Computed bulk moduli for selected crystals of space group P6_3/mmc

For this exercise, the bulk moduli of 13 crystals of space group P6_3/mmc were calculated with r2SCAN, using the unnamed code, and collected in the table below. The mean atomic mass in the table was not a result of the calculations but followed directly from the formula.

| crystal | mean atomic mass (u) | bulk modulus (GPa) |
|---|---|---|
| Re | 186.21 | 389 |
| AlCr2C | 35.75 | 204 |
| PtSb | 158.42 | 137 |
| Hg | 200.59 | 15 |
| Ti2GaC | 44.37 | 151 |
| MoN | 54.98 | 370 |
| CuSe | 71.26 | 73 |
| LaF | 78.95 | 64 |
| Ti4AlN3 | 32.56 | 211 |
| Ge | 72.63 | 71 |
| MgZn2 | 51.69 | 75 |
| AlN | 20.49 | 222 |
| WRu3 | 121.76 | 333 |

At one end of the range stood Re, with a bulk modulus of 389 GPa, the highest bulk modulus in the table. At the other end stood Hg, with 15 GPa. Comparing the columns for bulk modulus and mean atomic mass revealed no clear tendency in either direction. We split the table into the 3 crystals that contain nitrogen and the others. The mean bulk modulus was 268 GPa for the first group and 151 GPa for the second.